Crystals that contain phosphorus: maximum atomic spin moment and formation energy

Calculations with PBEsol in Quantum ESPRESSO 7.5 supplied the maximum atomic spin moment and formation energy for the 11 crystals that contain phosphorus listed here. Unlike the other columns, the mean atomic mass was not calculated but derived from each formula. A calculation of this type cannot establish that a crystal can be made, and some of those considered here are so far known only from theory.

\begin{tabular}{lrrrr}
\hline
crystal & structure & mean atomic mass (u) & max. spin moment of an atom (μB) & formation energy (eV/atom) \\
\hline
Mn3NiP & P4/mmm & 51 & 3.656 & 0.3670 \\
MoP2 & Pa-3 & 53 & 1.304 & 0.2212 \\
Cr3GeP & P-42\_1m & 52 & 1.564 & 0.0723 \\
Fe2PI & R-3m & 67 & 0.976 & -0.0904 \\
Ni2PCl & P3m1 & 46 & 0.451 & -0.1751 \\
MnCo2WP2 & Pmn2\_1 & 70 & 2.583 & -0.5963 \\
MnNiP & P-62m & 48 & 2.182 & -0.6202 \\
KTiPI & R3m & 61 & 0.700 & -0.8092 \\
LiCoPO4 & I-4 & 23 & 2.384 & -1.9005 \\
CrPO5 & P4/n & 23 & 0.735 & -2.0077 \\
LiVP3HO10 & C2 & 19 & 1.488 & -2.1445 \\
\hline
\end{tabular}

Knowing the formation energy of one of these crystals says little about its maximum atomic spin moment. For the 3 members of the table that contain manganese, the mean maximum atomic spin moment comes to 2.807 μB. The other crystals reach a mean of 1.200 μB.